### The transverse speed of sound and Young's modulus of crystals that contain nitrogen

This table holds calculated values, not measured ones: the transverse speed of sound and Young's modulus of 10 crystals that contain nitrogen, obtained with PET-MAD-S 1.6+D3(BJ) in UPET.

<table>
<tr><th>crystal</th><th>structure</th><th>transverse speed of sound (km/s)</th><th>Young's modulus (GPa)</th></tr>
<tr><td>Al5AsN4</td><td>I-4</td><td>5.3</td><td>252.3</td></tr>
<tr><td>GaN</td><td>wurtzite</td><td>4.2</td><td>277.1</td></tr>
<tr><td>Y2Sc3In2N7</td><td>Imm2</td><td>4.4</td><td>291.8</td></tr>
<tr><td>BaSrCa2N2Cl2</td><td>R3m</td><td>3.1</td><td>89.4</td></tr>
<tr><td>BN</td><td>wurtzite</td><td>10.4</td><td>850.4</td></tr>
<tr><td>TaNbN2</td><td>Imm2</td><td>4.4</td><td>551.1</td></tr>
<tr><td>Sc3AlIn2N6</td><td>Cm</td><td>4.8</td><td>336.1</td></tr>
<tr><td>Ba6BiAsN2</td><td>Fm-3m</td><td>2.2</td><td>69.5</td></tr>
<tr><td>YSc5InN7</td><td>Cm</td><td>5.2</td><td>340.1</td></tr>
<tr><td>Al10GaBN12</td><td>P1</td><td>6.1</td><td>329.2</td></tr>
</table>

I find the highest transverse speed of sound for BN, 10.4 km/s, and the lowest for Ba6BiAsN2, 2.2 km/s. On the whole, the transverse speed of sound is higher where the Young's modulus is higher, though not in every case. Compare TaNbN2 with Al5AsN4. Although TaNbN2 has the higher Young's modulus, 551.1 GPa against 252.3 GPa, its transverse speed of sound of 4.4 km/s is lower than that of Al5AsN4, 5.3 km/s. A further exception is YSc5InN7. Its Young's modulus is higher than that of Al10GaBN12 (340.1 GPa against 329.2 GPa), yet its transverse speed of sound is lower (5.2 km/s against 6.1 km/s).